**Calculated bulk modulus, Poisson's ratio and elastic constant C33 for crystals of two elements**

We run SevenNet-0+D3(BJ) calculations in SevenNet 0.13.0 on 9 crystals of two elements and collect their bulk modulus, Poisson's ratio and elastic constant C33 in the table below. We don't compute the mean atomic mass. It follows directly from the chemical formula.

| crystal | mean atomic mass (u) | bulk modulus (GPa) | Poisson's ratio | C33 (GPa) |
|---|---|---|---|---|
| CdCl2 (CdI2 type) | 61.10 | 18.0 | 0.30 | 19 |
| MgBr2 (CdI2 type) | 61.37 | 17.0 | 0.27 | 17 |
| Sb2Te3 (R-3m) | 125.26 | 43.3 | 0.37 | 57 |
| ZnCl2 (P4_2/nmc) | 45.43 | 17.4 | 0.29 | 17 |
| ZnO (wurtzite) | 40.69 | 140.1 | 0.38 | 215 |
| CdTe (wurtzite) | 120.00 | 39.9 | 0.40 | 62 |
| CdS (wurtzite) | 72.23 | 59.0 | 0.40 | 87 |
| Sb2S3 (R-3m) | 67.94 | 44.8 | 0.36 | 62 |
| CdBr2 (R-3m) | 90.74 | 18.8 | 0.31 | 21 |

Bulk modulus and elastic constant C33 tend to move together here: a higher bulk modulus usually comes with a higher elastic constant C33. Not every pair follows it. Sb2Te3 has a bulk modulus of 43.3 GPa and CdTe one of 39.9 GPa, but the elastic constant C33 of Sb2Te3 is 57 GPa, which is lower than the 62 GPa of CdTe.